We calculate the mean nearest-neighbour distance and formation energy of 12 crystals of space group R-3 that contain oxygen with r2SCAN, using the unnamed code, and collect the values in the table below.

| crystal | mean nearest-neighbour distance (Å) | formation energy (eV/atom) |
|---|---|---|
| MoSiH2O6 | 1.534 | −1.6351 |
| MoGeH2O6 | 1.537 | −1.3420 |
| MoSnH2O6 | 1.551 | −1.3776 |
| Li2TaPO6 | 1.785 | −2.5084 |
| Li2NbVO6 | 1.905 | −2.5665 |
| ScAlO3 | 1.918 | −3.5229 |
| Li2NbSbO6 | 1.968 | −2.3040 |
| SrTiO3 | 1.999 | −3.3323 |
| La2MgGeO6 | 2.019 | −3.1185 |
| La2MgTiO6 | 2.055 | −3.5634 |
| Sr3TeO6 | 2.099 | −2.5411 |
| YScO3 | 2.111 | −3.8222 |

Where the formation energy is higher, the mean nearest-neighbour distance is mostly smaller. Sr3TeO6 departs from this tendency: its formation energy is higher than that of ScAlO3 (−2.5411 eV/atom against −3.5229 eV/atom), yet its mean nearest-neighbour distance is larger (2.099 Å against 1.918 Å). Li2NbSbO6 and Li2NbVO6 also depart from the tendency: Li2NbSbO6 has the higher formation energy (−2.3040 eV/atom against −2.5665 eV/atom), yet its mean nearest-neighbour distance is larger (1.968 Å against 1.905 Å). In the series MoSiH2O6 1.534 Å, MoGeH2O6 1.537 Å, MoSnH2O6 1.551 Å, one element moves down its group from entry to entry, and the mean nearest-neighbour distance increases every time.